**Films that contain tin: ionisation energy, electron affinity and band gap**

We calculated ionisation energy, electron affinity and band gap for 9 films that contain tin with RPBE. GPAW was used for all runs. The results are listed below. The crystal structures were relaxed beforehand with PBEsol.

| crystal | crystal structure | film | ionisation energy (eV) | electron affinity (eV) | band gap (eV) |
|---|---|---|---|---|---|
| Si2Sn(100) | I4_1/amd | 4.1 Å, H-capped | 4.591 | 3.182 | 1.41 |
| Si2GeSn(11-20) | P3m1 | 8.1 Å, H-capped | 4.694 | 3.266 | 1.43 |
| Si3Sn(010) | Fmm2 | 4.8 Å, H-capped | 4.860 | 3.606 | 1.25 |
| Sn2PbTe2Se(11-20) | P3m1 | 6.6 Å | 4.258 | 3.884 | 0.37 |
| Sn2SeS(100) | Pmn2_1 | 6.2 Å | 4.767 | 4.112 | 0.65 |
| SnGeSiC(11-20) | P3m1 | 7.4 Å | 4.463 | 4.140 | 0.32 |
| SnSiO4(100) | I-4 | 10.5 Å | 7.823 | 5.109 | 2.71 |
| SnO2(0001) | P3_121 | 10.4 Å | 6.973 | 5.110 | 1.86 |
| GeSnO4(100) | P-42_1m | 4.6 Å | 8.268 | 5.617 | 2.65 |

The band gap ranges from 0.32 eV for SnGeSiC(11-20) to 2.71 eV for SnSiO4(100). A higher ionisation energy tends to go with a larger band gap. This is a tendency, not a strict rule. Compare Si3Sn(010) with Si2GeSn(11-20). The ionisation energy is 4.860 eV for Si3Sn(010) and 4.694 eV for Si2GeSn(11-20). The band gap is 1.25 eV for Si3Sn(010) and 1.43 eV for Si2GeSn(11-20), so Si3Sn(010) has the smaller band gap despite its higher ionisation energy. The mean band gap is 2.41 eV for crystals that contain oxygen, of which there are 3. For the rest it is 0.91 eV.